This entry collects net spin moment per atom and work function for 12 films with (010) faces. None of the values is measured: I calculated all of them in VASP with PBEsol.

| crystal | crystal structure | film | net moment per atom (μB) | work function (eV) |
|---|---|---|---|---|
| Hf2VCN2(010) | Imm2 | 6.6 Å | 0.072 | 3.125 |
| TaCrN2(010) | Cm | 4.1 Å | 0.442 | 3.690 |
| TiTaO4(010) | Cmmm | 6.7 Å | 0.153 | 4.016 |
| TiAl6Ni(010) | C2/m | 3.9 Å | 0.141 | 4.335 |
| NbMnP(010) | Pnma | 5.4 Å | 0.614 | 4.423 |
| Mn2GaB(010) | Pmn2_1 | 12.9 Å | 1.028 | 4.499 |
| NaMnH4(010) | Cmmm | 6.8 Å | 0.472 | 4.603 |
| FeSb2(010) | Pnnm | 9.7 Å | 0.422 | 4.665 |
| MnCoSi(010) | Pnma | 7.2 Å | 1.244 | 4.760 |
| TaVO4(010) | Cmmm | 10.0 Å | 0.310 | 4.767 |
| Fe3Co(010) | Cmmm | 5.9 Å | 2.367 | 4.983 |
| Fe3Co2(010) | Fmmm | 7.9 Å | 2.227 | 5.001 |

I see a general tendency for the net spin moment per atom to be larger in crystals whose work function is larger. The net spin moment per atom of TaVO4(010) is smaller than that of NbMnP(010) (0.310 μB against 0.614 μB), even though TaVO4(010) has the larger work function (4.767 eV against 4.423 eV). The net spin moment per atom ranges from 0.072 μB for Hf2VCN2(010) to 2.367 μB for Fe3Co(010).